A table of crystals that contain lithium with their refractive index, band gap and birefringence

The values in the table were not taken from experiment but calculated with LDA in Quantum ESPRESSO: they gave the refractive index, band gap and birefringence of 6 crystals that contain lithium. All crystal structures had been relaxed beforehand with PBE. The column for mean atomic mass did not come from the calculations. It was worked out from the formula.

| crystal | mean atomic mass (u) | long-wavelength refractive index | band gap (eV) | birefringence, extraordinary less ordinary index |
|---|---|---|---|---|
| Li2O (antifluorite) | 10 | 1.7 | 4.8 | 0.000 |
| Li4SO (P4/mmm) | 13 | 1.9 | 2.6 | 0.010 |
| Li2ZrN2 (P-3m1) | 27 | 2.8 | 1.6 | -0.628 |
| LiBr (wurtzite) | 43 | 1.7 | 4.5 | 0.009 |
| Li2HfN2 (P-3m1) | 44 | 2.7 | 1.8 | -0.553 |
| LiI (wurtzite) | 67 | 1.8 | 4.1 | 0.011 |

The table showed a tendency for the refractive index to be lower in crystals whose band gap was larger. Band gaps calculated with LDA are usually smaller than measured ones.